# Results for films with (11-20) faces: electron affinity, band gap and ionisation energy

For 16 films with (11-20) faces, electron affinity, band gap and ionisation energy were calculated with PBE+D4 using CP2K 2026.2. The results are given below. Atomic positions and cell parameters were taken from a preceding PBEsol relaxation.

| crystal | crystal structure | film | electron affinity (eV) | band gap (eV) | ionisation energy (eV) |
|---|---|---|---|---|---|
| Mg3Te2S(11-20) | P3m1 | 4.4 Å | 3.259 | 2.665 | 5.923 |
| Zn2SeS(11-20) | P3m1 | 5.8 Å | 3.460 | 2.599 | 6.059 |
| CdZnS2(11-20) | P3m1 | 5.9 Å | 3.754 | 2.365 | 6.119 |
| AlBiO3(11-20) | R3c | 5.4 Å | 2.008 | 2.318 | 4.326 |
| CsRbH2(11-20) | R-3m | 8.6 Å | 0.762 | 2.214 | 2.977 |
| BaCa2S3(11-20) | P-3m1 | 8.3 Å | 2.097 | 2.169 | 4.266 |
| Ga2AsP(11-20) | P3m1 | 3.9 Å | 3.660 | 1.894 | 5.555 |
| LiAgF2(11-20) | P6_3/mmc | 7.3 Å | 4.429 | 1.865 | 6.294 |
| GaAs(11-20) | wurtzite | 4.0 Å | 3.542 | 1.776 | 5.318 |
| CaSb2O6(11-20) | P-31m | 7.9 Å | 5.486 | 1.587 | 7.073 |
| AlGaPN(11-20) | P3m1 | 7.0 Å | 4.267 | 1.148 | 5.415 |
| GaBP2(11-20) | P3m1 | 7.0 Å | 4.249 | 0.969 | 5.218 |
| GaIn4As5(11-20) | R3m | 8.5 Å | 3.842 | 0.956 | 4.798 |
| Ga2InSb2As(11-20) | P3m1 | 8.6 Å | 3.799 | 0.752 | 4.551 |
| GaInSb2(11-20) | R3m | 8.9 Å | 3.826 | 0.671 | 4.497 |
| InCuO2(11-20) | P6_3/mmc | 8.3 Å | 4.301 | 0.152 | 4.454 |

The largest electron affinity in the table belongs to CaSb2O6(11-20) (5.486 eV), the smallest to CsRbH2(11-20) (0.762 eV). In general, where the electron affinity is larger, the band gap is smaller. LiAgF2(11-20) and Ga2InSb2As(11-20) deviate from this tendency. LiAgF2(11-20) has the larger electron affinity of the two (4.429 eV against 3.799 eV), yet its band gap is larger than that of Ga2InSb2As(11-20) (1.865 eV against 0.752 eV). Another exception occurs for CaSb2O6(11-20) relative to GaInSb2(11-20). Electron affinity: 5.486 eV for CaSb2O6(11-20), 3.826 eV for GaInSb2(11-20), so the electron affinity of CaSb2O6(11-20) is larger. Band gap: 1.587 eV for CaSb2O6(11-20), 0.671 eV for GaInSb2(11-20), so the band gap of CaSb2O6(11-20) is larger. Mean electron affinity: 4.370 eV for the 3 crystals that contain antimony, 3.356 eV for the remaining crystals.